**Volume per atom, elastic constant C12 and elastic constant C11 of crystals of two elements: calculated values**

Scope: 11 crystals of two elements. Quantities: volume per atom, elastic constant C12 and elastic constant C11. Method: PBE, run in GPAW.

| crystal | structure | volume per atom (Å³) | C12 (GPa) | C11 (GPa) |
|---|---|---|---|---|
| NbAs | I4_1md | 17.693 | 141.1 | 269.5 |
| Sr7Ca | Fm-3m | 53.064 | 11.0 | 15.9 |
| TaC | rock salt | 11.217 | 126.3 | 727.2 |
| BaO2 | I4/mmm | 17.221 | 55.2 | 126.9 |
| InSb | wurtzite | 36.088 | 27.0 | 65.6 |
| MgAg | CsCl type | 18.535 | 56.6 | 79.8 |
| CoCu | P-3m1 | 11.497 | 144.1 | 304.3 |
| RuGe | CsCl type | 13.962 | 123.2 | 391.1 |
| ZnBe5 | P6/mmm | 9.443 | 72.3 | 221.8 |
| LiAl3 | I4/mmm | 16.454 | 26.8 | 122.0 |
| TaGe | zinc blende | 25.129 | 84.8 | 98.0 |

As a rule, the volume per atom is smaller for the crystals whose elastic constant C11 is higher. Compare RuGe and ZnBe5. The elastic constant C11 is 391.1 GPa for RuGe and 221.8 GPa for ZnBe5, and the volume per atom is 13.962 Å³ for RuGe and 9.443 Å³ for ZnBe5. The crystal with the higher elastic constant C11 thus has the larger volume per atom, against the tendency. The extremes of volume per atom are 53.064 Å³ for Sr7Ca and 9.443 Å³ for ZnBe5.